Maximum atomic spin moment and change in volume per atom for a set of point defects in crystals that contain oxygen

I run PBE calculations in Quantum ESPRESSO 7.5 for 6 point defects in crystals that contain oxygen, and the table shows the resulting maximum atomic spin moment and change in volume per atom.

```
crystal     crystal structure                                            defect  max. spin moment of an atom (μB)  change in volume (%)
MgTiB2O6                  R-3                        In-doped, cell of 40 atoms                             0.220                   2.4
Cs2SrV4O12             P4/mmm                                           4.17% F                             0.256                   0.6
In2CdO4                spinel                        Au-doped, cell of 28 atoms                             0.388                   0.4
ZrO2                     Ccce  6.25% N, −3.6% biaxial strain in the (110) plane                             0.518                   0.6
HfSnO4                   Cmmm    25% N, −0.8% biaxial strain in the (010) plane                             0.612                   0.4
VO2                    rutile                                            25% Cr                             2.095                  -0.3
```

As a rule, though not a strict one, a crystal with a larger maximum atomic spin moment has a smaller change in volume per atom. Compare ZrO2 with 6.25% N with Au-doped In2CdO4. The maximum atomic spin moment is 0.518 μB for ZrO2 with 6.25% N and 0.388 μB for Au-doped In2CdO4. The change in volume per atom is 0.6 % and 0.4 %. So ZrO2 with 6.25% N has the larger maximum atomic spin moment and yet the larger change in volume per atom.